Crystals of three elements: volume per atom, formation energy and maximum atomic spin moment

I ran PBE calculations in VASP 6.6.1 for 12 crystals of three elements, and the table collects the resulting volume per atom, formation energy and maximum atomic spin moment. Keep in mind that the average atomic mass is simply worked out from the formula and involves no calculation of the crystal.

```
crystal,structure,volume per atom (Å³),mean atomic mass (u),formation energy (eV/atom),max. spin moment of an atom (μB)
Cr2Ni3B6,Amm2,7.95,31.4,-0.326,0.00
MgCo22C6,Fm-3m,9.52,48.0,0.129,2.01
Mn15Cr8B6,Fm-3m,10.09,45.0,-0.160,2.50
V2NiB,I-4,10.69,42.8,-0.374,0.01
CrAlNi6,P4/mmm,11.20,53.9,-0.228,1.70
Mn2AlGa2,Cmmm,14.34,55.3,-0.066,2.58
BaCo4P12,Im-3,14.36,43.8,-0.536,0.00
MnInCu2,Heusler,14.95,74.2,0.067,3.66
Ta2CoMo,Heusler,15.72,129.2,-0.138,0.97
Mn2AlSn2,Cmce,17.20,74.9,-0.043,2.51
Zr5FeAs3,P6_3/mcm,18.40,81.9,-0.805,1.52
Nb3Cr2In4,P6_3/mcm,19.32,93.6,0.374,3.07
```

The mean maximum atomic spin moment is 2.81 μB for the 4 crystals that contain manganese and 1.16 μB for all the others. If you compare formation energies and maximum atomic spin moments, the crystals with the higher formation energies mostly also have the larger maximum atomic spin moments.

Cr2Ni3B6 goes against this. Its formation energy is higher than that of Zr5FeAs3 (-0.326 eV/atom against -0.805 eV/atom), yet its maximum atomic spin moment is smaller (0.00 μB against 1.52 μB). A similar case is MgCo22C6 against Mn2AlGa2. The formation energy of MgCo22C6 is higher (0.129 eV/atom versus -0.066 eV/atom), but its maximum atomic spin moment of 2.01 μB is smaller than the 2.58 μB of Mn2AlGa2.